**Table of minimum direct gaps for crystals of two elements**

Calculated values of the minimum direct gaps for 18 crystals of two elements are collected in the table. The calculations used B3LYP in PySCF 2.15.1. The crystal structures were relaxed beforehand with PBEsol, a different method from the one used for these values. The mean atomic mass follows from the chemical formula alone and did not need any calculation.

| crystal | structure | minimum direct gap (eV) | mean atomic mass (u) |
|---|---|---|---|
| RbBr | rock salt | 5.9 | 82.69 |
| GaP | wurtzite | 2.6 | 50.35 |
| ZnO | zinc blende | 2.4 | 40.69 |
| CsBr | CsCl type | 6.2 | 106.41 |
| ZnSe | wurtzite | 2.7 | 72.18 |
| HfO2 | P4_2/mnm | 5.9 | 70.16 |
| SiGe | wurtzite | 1.7 | 50.36 |
| CdS | zinc blende | 2.4 | 72.23 |
| AlSb | wurtzite | 2.2 | 74.37 |
| GaAs | wurtzite | 1.5 | 72.32 |
| Si5Sn3 | P-43m | 1.8 | 62.07 |
| BaS | rock salt | 3.8 | 84.70 |
| SnO2 | rutile | 2.9 | 50.24 |
| GeC | wurtzite | 4.7 | 42.32 |
| CuBr | zinc blende | 1.9 | 71.72 |
| GaSb | wurtzite | 0.9 | 95.74 |
| ScN | P6_3/mmc | 2.7 | 29.48 |
| AlP | zinc blende | 4.8 | 28.98 |

CsBr has the largest minimum direct gap in the table, 6.2 eV, and GaSb the smallest, 0.9 eV. The minimum direct gap and the mean atomic mass show no clear relation in this table. The 3 crystals that contain bromine have a mean minimum direct gap of 4.7 eV. For the others, the mean is 2.9 eV.